Crystals of three elements: calculated net spin moments per atom

We calculated net spin moments per atom for 18 crystals of three elements. The method was WC, and the program was FLEUR. Before these calculations, the structures had been relaxed with PBEsol. Unlike the other columns, the mean atomic mass follows from the formula and was not calculated.

| crystal | structure | net moment per atom (μB) | mean atomic mass (u) |
|---|---|---|---|
| GdInPt4 | F-43m | 1.2 | 175 |
| NiPt6Ge | P4/mmm | 0.0 | 163 |
| Co3Ir3W2 | Amm2 | 0.1 | 140 |
| CoPdPt | P3m1 | 0.9 | 120 |
| YRu3Sn2 | P6/mmm | 0.1 | 105 |
| Fe2CoPt | Cmcm | 1.8 | 91 |
| Fe3Ni4Pt | P4/mmm | 1.4 | 75 |
| FeCoPd | Imm2 | 1.6 | 74 |
| Mn2ZnPd | P4/mmm | 0.0 | 70 |
| FeNi2Pd | P4/mmm | 1.2 | 70 |
| Li3Ce2Ag | R-3m | 0.4 | 68 |
| Co8NiRu | P3m1 | 1.3 | 63 |
| BiFeO3 | R3c | 0.6 | 63 |
| Cd3CoO4 | Pm-3m | 0.4 | 58 |
| Mn4AlGa3 | Pmmm | 1.2 | 57 |
| Fe2PBr | R-3m | 0.5 | 56 |
| CdCoO3 | P4/mmm | 0.5 | 44 |
| Mn2SiO4 | spinel | 1.4 | 29 |

The mean atomic mass hardly separates Cd3CoO4 (58 u) from Mn4AlGa3 (57 u). The net spin moment per atom does, at 0.4 μB and 1.2 μB. In these data, the net spin moment per atom does not follow the mean atomic mass in any clear way.